The following table holds densities of states near the Fermi level of 11 crystals that contain germanium, as computed with PBEsol in FLEUR MaX-R8.1. The structures come from an earlier relaxation with PBE, a different method from the one used here. The mean atomic mass follows from the formula of each crystal and is no output of the calculations.

| crystal | mean atomic mass (u) | DOS within 0.2 eV of the Fermi level (states/eV per atom) |
|---|---|---|
| Ge2Pb3C (I-4m2) | 129.81 | 0.339 |
| GeSn2 (P-3m1) | 103.35 | 0.112 |
| ZnPtGe2 (P-3m1) | 101.43 | 0.421 |
| WSiGe (Cmmm) | 94.85 | 0.197 |
| RhGe (Pnma) | 87.77 | 0.482 |
| Ru2Ge3 (P-3m1) | 84.01 | 0.532 |
| Pd4SiGe3 (Pm) | 83.96 | 0.310 |
| LaNi2Ge2 (I4/mmm) | 80.31 | 0.811 |
| Pd4Si3Ge (Pm) | 72.82 | 0.296 |
| HfTi3Si2Ge2 (Pm) | 65.44 | 0.294 |
| Ni2SiGe (P2_1) | 54.53 | 0.390 |

Among these crystals, LaNi2Ge2 shows the highest density of states near the Fermi level (0.811 states/eV per atom), while GeSn2 shows the lowest (0.112 states/eV per atom). The density of states near the Fermi level and the mean atomic mass vary here without any clear connection.